# Computed defect formation energy and maximum gap near the Fermi level for point defects in crystals that contain zirconium

Each row of the table is one of 16 point defects in crystals that contain zirconium, and the columns give the defect formation energy and maximum gap near the Fermi level. These values were obtained by calculation with PBEsol in SIESTA 5.4.2.

| crystal | crystal structure | defect | defect formation energy (eV) | max. gap near the Fermi level (eV) |
|---|---|---|---|---|
| ZrHfO4 | P2_1/m | Zr-on-Hf antisite, cell of 24 atoms | 0.229 | 4.101 |
| ZrHfSO3 | Pmm2 | Zr interstitial, cell of 25 atoms | 0.230 | 1.210 |
| ZrO2 | P2_1/c | Li interstitial, cell of 25 atoms | 0.697 | 3.415 |
| Ba2ZrTiO6 | P4mm | O interstitial, cell of 31 atoms | 1.153 | 2.461 |
| ZrTiO4 | I4_1/a | H interstitial, cell of 25 atoms | 1.519 | 3.105 |
| ZrSn2S6 | – | Sn vacancy, sheet, cell of 26 atoms | 3.000 | 0.694 |
| Li2ZrF6 | P-31m | Cu interstitial, cell of 28 atoms | 5.074 | 1.960 |
| ZrHfSi2O8 | I-4m2 | O vacancy (site 1 of 2), cell of 35 atoms | 5.784 | 2.907 |
| Zr2HfSiO8 | I-4 | O vacancy (4-fold site), cell of 23 atoms | 5.831 | 2.094 |
| BaZr2PbO6 | Amm2 | O vacancy (6-fold site), cell of 29 atoms | 6.620 | 2.660 |
| Zr2SiGeO8 | I-4 | Ge-on-Zr antisite (site 2 of 2), cell of 24 atoms | 8.459 | 1.632 |
| Ba3ZrSnO7 | I4mm | Ba vacancy (site 1 of 3), cell of 23 atoms | 9.048 | 2.548 |
| BaZrO3 | cubic perovskite | Ba interstitial, cell of 41 atoms | 9.197 | 2.277 |
| Zr3HfO8 | I-42m | Zr vacancy (site 2 of 2), cell of 23 atoms | 17.006 | 3.697 |
| Ba3ZrHf2O9 | P4/mmm | Hf vacancy, cell of 29 atoms | 17.109 | 2.841 |
| ZrSiO4 | I4_1/amd | Zr vacancy, cell of 35 atoms | 18.364 | 3.750 |

Scanning the maximum gap near the Fermi level column, you will find the largest value for the Zr-on-Hf antisite in ZrHfO4, at 4.101 eV, and the smallest for the Sn vacancy in ZrSn2S6, at 0.694 eV. It is worth checking whether defect formation energy and maximum gap near the Fermi level are related. In this table they show no clear connection. The Zr-on-Hf antisite in ZrHfO4 and the Zr interstitial in ZrHfSO3 have nearly the same defect formation energy, 0.229 eV and 0.230 eV, but clearly different maximum gap near the Fermi level: 4.101 eV against 1.210 eV.

We treat the defects as neutral, and their energies are given for atoms exchanged with the pure elements.